The table below lists the lattice parameter a and band gap of 8 crystals with the fluorite structure, all calculated with RPBE in GPAW 26.7.0.

| crystal | a (Å) | band gap (eV) |
|---|---|---|
| CoSi2 | 5.402 | 0.0 |
| RuSi2 | 5.714 | 0.0 |
| NiSi2 | 5.486 | 0.0 |
| LiAl2 | 6.047 | 0.0 |
| CeO2 | 5.512 | 1.8 |
| CdF2 | 5.549 | 3.0 |
| PbF2 | 6.073 | 4.5 |
| MgF2 | 5.053 | 6.3 |

The mean band gap is 4.6 eV for the 3 crystals that contain fluorine and 0.4 eV for all other crystals in the table. There is no obvious tendency connecting band gap and lattice parameter a in this table, so one cannot be used to guess the other. It is worth knowing that RPBE usually gives band gaps smaller than those found by measurement.